# Calculated minimum optical phonon frequency, transverse speed of sound and lattice parameter a of crystals of space group Imm2 that contain antimony

Here we collect 11 crystals of space group Imm2 that contain antimony and their minimum optical phonon frequency, transverse speed of sound and lattice parameter a. Every value was calculated with PBEsol, using VASP.

\begin{tabular}{lrrr}
\hline
crystal & min. optical phonon at Γ (cm⁻¹) & transverse speed of sound (km/s) & a (Å) \\
\hline
Al5Sb3As2 & 55.69 & 2.82 & 4.224 \\
Al5SbAs2P2 & 57.79 & 3.38 & 4.027 \\
AlGa2SbAs2 & 58.19 & 2.74 & 4.124 \\
In3Sb2As & 38.47 & 1.98 & 4.521 \\
Ga5SbAs2P2 & 48.24 & 2.93 & 4.008 \\
Ga3Sb2As & 48.95 & 2.47 & 4.224 \\
Al2GaSbP2 & 67.06 & 3.26 & 4.025 \\
B3SbAsP & 136.49 & 4.79 & 3.416 \\
AlGa4Sb5 & 44.29 & 2.41 & 4.338 \\
In5Sb3As2 & 27.54 & 1.99 & 4.492 \\
Al2InSb3 & 47.79 & 2.33 & 4.445 \\
\hline
\end{tabular}

On the whole, the transverse speed of sound and the minimum optical phonon frequency go up together: a higher transverse speed of sound tends to come with a higher minimum optical phonon frequency. The trend breaks for Ga5SbAs2P2 and AlGa2SbAs2. Ga5SbAs2P2 has a transverse speed of sound of 2.93 km/s and AlGa2SbAs2 one of 2.74 km/s, yet the minimum optical phonon frequency is 48.24 cm⁻¹ for Ga5SbAs2P2 and 58.19 cm⁻¹ for AlGa2SbAs2, so lower for Ga5SbAs2P2. Crystals that contain phosphorus (4 of them) have a mean minimum optical phonon frequency of 77.40 cm⁻¹, compared with 45.85 cm⁻¹ for the others.